Calculated ionisation energy and band gap of films with (11-20) faces

Values of ionisation energy and band gap for 7 films with (11-20) faces are given below. They were calculated with CP2K at the PBE+D3(BJ) level. The crystal structures were relaxed beforehand with LDA.

| crystal | crystal structure | film | ionisation energy (eV) | band gap (eV) |
|---|---|---|---|---|
| Cd2TeS(11-20) | P3m1 | 4.3 Å | 5.7 | 2.54 |
| Hg2TeSe(11-20) | P3m1 | 4.4 Å | 5.2 | 1.62 |
| LiBSe2(11-20) | P3m1 | 7.0 Å | 4.7 | 1.32 |
| ZnSiN2(11-20) | R3m | 7.6 Å | 5.4 | 1.22 |
| GaInSb2(11-20) | R3m | 4.4 Å | 4.8 | 1.07 |
| Hg3TeS2(11-20) | P3m1 | 8.5 Å | 5.1 | 0.74 |
| Al4C3(11-20) | R-3m | 5.0 Å | 4.5 | 0.20 |

The highest ionisation energy is found for Cd2TeS(11-20), with 5.7 eV. The lowest is found for Al4C3(11-20), with 4.5 eV. Where the band gap is larger, the ionisation energy is mostly higher too.

Compare LiBSe2(11-20) with Hg3TeS2(11-20). The band gap is 1.32 eV for LiBSe2(11-20) and 0.74 eV for Hg3TeS2(11-20). The ionisation energy is 4.7 eV for LiBSe2(11-20) and 5.1 eV for Hg3TeS2(11-20), so LiBSe2(11-20) has the lower ionisation energy despite its larger band gap. Mean ionisation energy: 5.3 eV for the 3 crystals that contain tellurium, 4.8 eV for the rest.